**Minimum optical phonon frequency and mean nearest-neighbour distance of crystals that contain thallium: calculated values**

This table holds calculated minimum optical phonon frequency and mean nearest-neighbour distance for 13 crystals that contain thallium. The calculations used PBEsol and were run in the unnamed code. The mean atomic mass column is derived from the formulas, not from the calculations.

```
crystal	structure	min. optical phonon at Γ (cm⁻¹)	mean atomic mass (u)	mean nearest-neighbour distance (Å)
Tl2Pb3O5F2	I4/mmm	-210.8	95.7	2.34
Tl2PbO3	Cmcm	-67.5	110.7	2.24
NbTlO3	Pbcm	-67.5	69.1	1.97
TlHgTe	Pnma	-58.1	177.5	3.12
Ba3Tl2O6	I4/mmm	-49.0	83.3	2.29
Tl2OsBr6	Fm-3m	-28.1	119.8	2.71
Tl2SiI5Br	I4mm	-27.0	127.9	2.79
Tl2HgSiTe4	I-42m	19.9	143.5	2.81
InTlSbN	P3m1	27.5	113.7	2.38
NaIn2TlC2	P-6m2	30.0	80.2	2.50
LuTlSe2	R-3m	43.1	134.3	2.91
TlIr2Pb2	P-3m1	66.5	200.6	2.80
TlPd5Se	P4/mmm	85.4	116.5	2.61
```

Where the mean atomic mass is higher, the mean nearest-neighbour distance is mostly larger too. An exception to this is Tl2PbO3. Its mean atomic mass (110.7 u) is higher than that of NaIn2TlC2 (80.2 u), yet its mean nearest-neighbour distance (2.24 Å) is smaller than the 2.50 Å of NaIn2TlC2. Comparing TlIr2Pb2 with LuTlSe2 gives another exception, since for TlIr2Pb2 a higher mean atomic mass (200.6 u against 134.3 u) comes together with a mean nearest-neighbour distance that is smaller (2.80 Å against 2.91 Å). At the top of the mean nearest-neighbour distance range is TlHgTe with 3.12 Å, and at the bottom is NbTlO3 with 1.97 Å. Where the table shows a negative frequency, I read it as an imaginary one. It tells me that the structure, as built, is not stable. Whether each of these crystals can actually be made is not something these calculations show, and some exist only on paper.